Work function, surface energy and mean nearest-neighbour distance of films that contain tungsten

The table below lists the work function, surface energy and mean nearest-neighbour distance of 7 films that contain tungsten, all calculated with r2SCAN in GPAW 26.7.0.

| crystal | crystal structure | film | work function (eV) | surface energy (J/m²) | mean nearest-neighbour distance (Å) |
|---|---|---|---|---|---|
| NbW(010) | Cmmm | 9.1 Å | 4.673 | 2.8 | 2.73 |
| ReW3(010) | Immm | 4.4 Å | 4.633 | 3.1 | 2.56 |
| W2Si3Ge(010) | Amm2 | 6.9 Å | 4.331 | 2.2 | 2.52 |
| WMoSi3Ge(010) | Amm2 | 6.8 Å | 4.302 | 2.2 | 2.54 |
| W2MoSi6(001) | C222 | 13.2 Å | 4.198 | 2.1 | 2.50 |
| WSi2(0001) | P6_222 | 8.8 Å | 4.187 | 2.0 | 2.49 |
| WMo2(0001) | CdI2 type | 5.4 Å | 3.927 | 3.3 | 2.53 |

When we compare the mean nearest-neighbour distance with the surface energy, we see that a larger mean nearest-neighbour distance usually comes with a higher surface energy. One case that goes against this is NbW(010) compared with WMo2(0001). With a mean nearest-neighbour distance of 2.73 Å against 2.53 Å, NbW(010) has the larger mean nearest-neighbour distance, but its surface energy of 2.8 J/m² is lower than the 3.3 J/m² of WMo2(0001). Of all the crystals in the table, WMo2(0001) has the highest surface energy (3.3 J/m²) and WSi2(0001) the lowest (2.0 J/m²). We split the table into the 4 crystals that contain silicon and the others. The mean surface energy is 2.1 J/m² for the first group and 3.1 J/m² for the second.